Films with (110) faces compared by minimum direct gap and electron affinity

Here we collect 8 films with (110) faces and list their minimum direct gap and electron affinity. All values were calculated with PBEsol, using GPAW.

```
crystal        crystal structure                     film  minimum direct gap (eV)  electron affinity (eV)
Sn(110)                  diamond          6.9 Å, H-capped                     0.95                   3.814
Ge(110)                  diamond         12.1 Å, H-capped                     0.92                   3.715
HgS(110)             zinc blende                    6.2 Å                     0.88                   4.653
In5As3P2(110)                  –   11 Å, P at the surface                     0.65                   4.376
TlBr(110)              rock salt                   18.6 Å                     2.13                   3.112
InAs(110)                      –  11 Å, As at the surface                     0.63                   4.244
BaSrO2(110)               P4/mmm                    8.0 Å                     1.93                   1.123
MgF2(110)                 rutile                    6.5 Å                     6.10                   3.074
```

Here electron affinity and minimum direct gap tend to go in opposite directions: where the electron affinity is larger, the minimum direct gap is mostly smaller. A counterexample is HgS(110), which has a larger electron affinity than InAs(110) (4.653 eV against 4.244 eV) and still a minimum direct gap that is larger (0.88 eV against 0.63 eV).